We use VASP 6.6.1 with PBEsol to calculate the transverse speed of sound, Poisson's ratio, density and Young's modulus of 6 crystals that contain nitrogen. The table shows the results.

| crystal | transverse speed of sound (km/s) | Poisson's ratio | density (g/cm³) | Young's modulus (GPa) |
|---|---|---|---|---|
| ZrHfTi2N4 (Pmm2) | 4.327 | 0.26 | 8.358 | 395.0 |
| Hf2NbC2N (I4mm) | 4.120 | 0.22 | 11.719 | 484.3 |
| InBPN (R3m) | 3.838 | 0.26 | 5.155 | 192.0 |
| Y2AlInN4 (P2/m) | 3.789 | 0.29 | 6.295 | 233.0 |
| Ta2W3CN4 (P-6m2) | 3.404 | 0.29 | 15.605 | 467.0 |
| Ca6Sb2AsN (Fm-3m) | 3.045 | 0.22 | 3.588 | 81.3 |

Crystals with a higher density tend to have a higher Young's modulus as well. The trend breaks for Ta2W3CN4 and Hf2NbC2N. Although the density of Ta2W3CN4 is higher (15.605 g/cm³, compared with 11.719 g/cm³ for Hf2NbC2N), the Young's modulus of Ta2W3CN4 is lower (467.0 GPa, compared with 484.3 GPa). Ta2W3CN4 has the highest density in the table (15.605 g/cm³), and Ca6Sb2AsN has the lowest density (3.588 g/cm³).